For 16 films with (10-10) faces, the work function and density of states near the Fermi level were calculated with vdW-DF-cx in SIESTA and are given in the table. All crystal structures had previously been relaxed using PBEsol.

| crystal | crystal structure | film | work function (eV) | DOS within 0.2 eV of the Fermi level (states/eV per atom) |
|---|---|---|---|---|
| Ni(10-10) | hcp | 6.4 Å | 4.85 | 1.937 |
| VCrSe2(10-10) | P-3m1 | 6.3 Å | 4.46 | 0.804 |
| CaLi2(10-10) | P6_3/mmc | 10.6 Å | 1.85 | 0.743 |
| TiPdGe(10-10) | P-62m | 15.1 Å | 4.34 | 0.719 |
| CoCu2Au3Sn6(10-10) | P-3m1 | 7.2 Å | 4.20 | 0.586 |
| VMoC2(10-10) | R-3m | 4.3 Å | 4.35 | 0.544 |
| RhPb(10-10) | P6/mmm | 16.4 Å | 3.92 | 0.530 |
| In3Ag2(10-10) | P-3m1 | 12.2 Å | 4.01 | 0.475 |
| CuAu2Sn3(10-10) | P-3m1 | 11.1 Å | 4.28 | 0.462 |
| Zr2HfN3(10-10) | P-3m1 | 11.1 Å | 3.41 | 0.355 |
| ZrTa2C3(10-10) | P-3m1 | 8.3 Å | 4.14 | 0.335 |
| CrAg2O2(10-10) | – | 10 Å, Ag at the surface | 4.43 | 0.296 |
| Mn2ZnO6(10-10) | P-31m | 12.4 Å | 6.87 | 0.294 |
| Al3Pt2(10-10) | P-3m1 | 7.3 Å | 4.61 | 0.264 |
| TaSiC2(10-10) | P6_3mc | 13.9 Å | 4.66 | 0.247 |
| TiC(10-10) | P6_3/mmc | 12.4 Å | 3.47 | 0.140 |

Of all entries, Mn2ZnO6(10-10) has the largest work function (6.87 eV) and CaLi2(10-10) the smallest work function (1.85 eV). Within this table, the density of states near the Fermi level cannot be read from the work function.